Computed effective electron mass and effective hole mass of crystals of space group P3m1

Calculated effective electron mass and effective hole mass are given here for 9 crystals of space group P3m1. The method is GLLB-SC, and the program is GPAW. The crystal structures had been relaxed beforehand with LDA. The column of mean atomic mass needs no calculation. The formula fixes it.

| crystal | electron mass (mₑ) | mean atomic mass (u) | hole mass (mₑ) |
|---|---|---|---|
| HfSi7C8 | 1.47 | 29 | 0.881 |
| CdPbTeSe | 0.37 | 132 | 0.407 |
| MgZnSe2 | 0.17 | 62 | 0.425 |
| TiSi7C8 | 1.33 | 21 | 0.831 |
| Si7SnC8 | 0.43 | 26 | 0.668 |
| ZnHgS2 | 0.12 | 83 | 0.443 |
| ZnPbTeSe | 0.39 | 120 | 0.384 |
| HfSiC2 | 0.40 | 58 | 1.136 |
| HgPbTeSe | 0.20 | 154 | 0.360 |

A larger effective hole mass mostly goes with a lower mean atomic mass. This is a tendency, not a strict rule. The tendency fails for HfSiC2 and TiSi7C8. The effective hole mass is 1.136 mₑ for HfSiC2 and 0.831 mₑ for TiSi7C8. The mean atomic mass is 58 u for HfSiC2 and 21 u for TiSi7C8, so that of HfSiC2 is higher.

The effective hole mass is largest for HfSiC2 (1.136 mₑ). It is smallest for HgPbTeSe (0.360 mₑ). The mean effective hole mass is 0.879 mₑ for crystals that contain carbon. There are 4 of them. The remaining crystals average 0.404 mₑ. The series ZnPbTeSe 0.384 mₑ, CdPbTeSe 0.407 mₑ, HgPbTeSe 0.360 mₑ differs in one element only, taken from one group. The effective hole mass shows no steady trend along it.